# Computed values of work function, density of states near the Fermi level and net spin moment per atom for films that contain iron

Calculations with LDA in VASP gave the work function, density of states near the Fermi level and net spin moment per atom of 6 films that contain iron, which are collected in this table. The geometries used here came from an earlier relaxation with PBEsol.

| crystal | crystal structure | film | work function (eV) | DOS within 0.2 eV of the Fermi level (states/eV per atom) | net moment per atom (μB) |
|---|---|---|---|---|---|
| Fe3Ge(0001) | P6_3/mmc | 4.2 Å | 5.09 | 1.251 | 1.517 |
| Fe3Si(110) | Fm-3m | 7.8 Å | 5.13 | 0.991 | 1.351 |
| MnFeTe2(10-10) | P-3m1 | 14.1 Å | 4.84 | 0.813 | 1.147 |
| FeRu2Pb(110) | Heusler | 11.0 Å | 4.71 | 1.190 | 0.904 |
| MnAl2Fe(110) | P4/mmm | 8.1 Å | 4.81 | 1.000 | 0.851 |
| AlFe(110) | CsCl type | 10.1 Å | 4.80 | 1.073 | 0.555 |

In most cases, a larger work function went with a larger net spin moment per atom. Fe3Si(110) and Fe3Ge(0001) went against this. With a work function of 5.13 eV, Fe3Si(110) exceeded Fe3Ge(0001), at 5.09 eV, yet the net spin moment per atom of Fe3Si(110) was 1.351 μB and thus smaller than the 1.517 μB of Fe3Ge(0001).